What follows is a set of 6 crystals that contain copper, with the elastic constant C12, elastic constant C11 and maximum zone-centre phonon frequency without LO shift of each worked out by calculation with r2SCAN+D3(BJ) in the unnamed code. Calculations of this type do not settle whether every crystal listed here can be made, and some of them are purely hypothetical.

| crystal | structure | C12 (GPa) | C11 (GPa) | max. phonon at Γ, no LO shift (cm⁻¹) |
|---|---|---|---|---|
| AlInCu2O4 | P-3m1 | 92 | 216.57 | 771.34 |
| GaInCu2O4 | P-3m1 | 93 | 205.84 | 748.88 |
| ScInCu2O4 | P-3m1 | 79 | 209.79 | 746.40 |
| LuInCu2O4 | P-3m1 | 77 | 197.61 | 745.85 |
| LiCuS | half-Heusler | 53 | 128.60 | 397.45 |
| MgCuBi | half-Heusler | 49 | 107.03 | 200.74 |

For maximum zone-centre phonon frequency without LO shift, AlInCu2O4 sits at the upper end of the table with 771.34 cm⁻¹ and MgCuBi at the lower end with 200.74 cm⁻¹. On the whole, crystals with a higher maximum zone-centre phonon frequency without LO shift also have a higher elastic constant C12, though the rule is not strict. The comparison of AlInCu2O4 with GaInCu2O4 goes against the trend. With 771.34 cm⁻¹ to 748.88 cm⁻¹, AlInCu2O4 has the higher maximum zone-centre phonon frequency without LO shift, but with 92 GPa to 93 GPa, its elastic constant C12 is the lower of the two.